**Crystals of space group R3: elastic constant C12, minimum optical phonon frequency and elastic constant C13**

The following table gives calculated values of elastic constant C12, minimum optical phonon frequency and elastic constant C13 for 10 crystals of space group R3. All values were obtained with GFN1-xTB in tblite.

```
crystal     C12 (GPa)  min. optical phonon at Γ (cm⁻¹)  C13 (GPa)
Co3PdSi4          136                           121.35     126.09
B6PN5             149                           364.88      82.23
YAl2Ga5O12        129                            73.78      74.96
ScGa5N6            77                            84.09      61.36
Ge7C5              73                            94.00      48.47
Cu5AuCl6           49                            32.27      48.34
Ge7Sn5             54                            39.22      43.85
In6AsP5            50                            40.95      42.06
AlGa7As6P2         39                            58.10      32.69
AlGa5As4P2         41                            54.69      27.08
```

The table shows a broad tendency for the elastic constant C12 to follow the minimum optical phonon frequency: where the minimum optical phonon frequency is higher, the elastic constant C12 is usually higher too. One departure concerns AlGa7As6P2 and Ge7Sn5. With a minimum optical phonon frequency of 58.10 cm⁻¹, AlGa7As6P2 exceeds Ge7Sn5 (39.22 cm⁻¹), while its elastic constant C12, at 39 GPa, is lower than that of Ge7Sn5, at 54 GPa.